## Crystals that contain gold: formation energy, Young's modulus and phonon-limited resistivity at 300 K

This table brings together 15 crystals that contain gold and their formation energy, Young's modulus and phonon-limited resistivity at 300 K. The numbers come from PBEsol calculations run in the unnamed plane-wave code. The mean atomic mass is fixed by the formula, so it is not a calculated result like the rest.

```
crystal	mean atomic mass (u)	formation energy (eV/atom)	Young's modulus (GPa)	resistivity from phonons at 300 K (μΩ cm)
InAg2Au (P-3m1)	131.88	0.014	56.07	6.12
Cu7Au (Fm-3m)	80.22	0.001	156.16	2.82
Cu3Au (Cu3Au type)	96.90	-0.043	151.73	3.30
GaAg2Au (P-6m2)	120.61	-0.045	90.03	6.36
In2Cu2Au (P3m1)	110.74	-0.086	101.28	7.80
InAu2SnSb (P3m1)	149.85	-0.099	19.15	23.98
CoAuSn4 (P4/mmm)	121.79	-0.130	68.00	17.51
AuSnSb (Pmn2_1)	145.81	-0.143	65.93	20.93
AuSn (NiAs type)	157.84	-0.210	64.65	11.00
Ga2Au (antifluorite)	112.14	-0.250	52.41	9.60
In2Au (antifluorite)	142.20	-0.251	60.19	7.78
AlCuAu2 (I-4m2)	121.12	-0.283	86.00	10.91
Al2Au (antifluorite)	83.64	-0.457	111.14	5.77
MgAu (CsCl type)	110.64	-0.596	86.02	5.69
Al3AuRu2 (P4/mmm)	80.01	-0.640	253.36	6.72
```

The phonon-limited resistivity at 300 K ranges from 2.82 μΩ cm for Cu7Au up to 23.98 μΩ cm for InAu2SnSb. The phonon-limited resistivity at 300 K and the mean atomic mass mostly go up together in this table: a higher phonon-limited resistivity at 300 K usually comes with a higher mean atomic mass. In2Cu2Au goes against this: its phonon-limited resistivity at 300 K is higher than that of InAg2Au (7.80 μΩ cm against 6.12 μΩ cm), yet its mean atomic mass is lower (110.74 u against 131.88 u). If we split the table, the 4 crystals that contain tin come to a mean phonon-limited resistivity at 300 K of 18.36 μΩ cm, against 6.62 μΩ cm for all others. With only one element changing down its group, the phonon-limited resistivity at 300 K wanders up and down: Al2Au 5.77 μΩ cm, Ga2Au 9.60 μΩ cm, In2Au 7.78 μΩ cm. The phonon-limited resistivity at 300 K of In2Cu2Au, 7.80 μΩ cm, is very close to that of In2Au, 7.78 μΩ cm. Their mean atomic mass is not: 110.74 u for In2Cu2Au and 142.20 u for In2Au.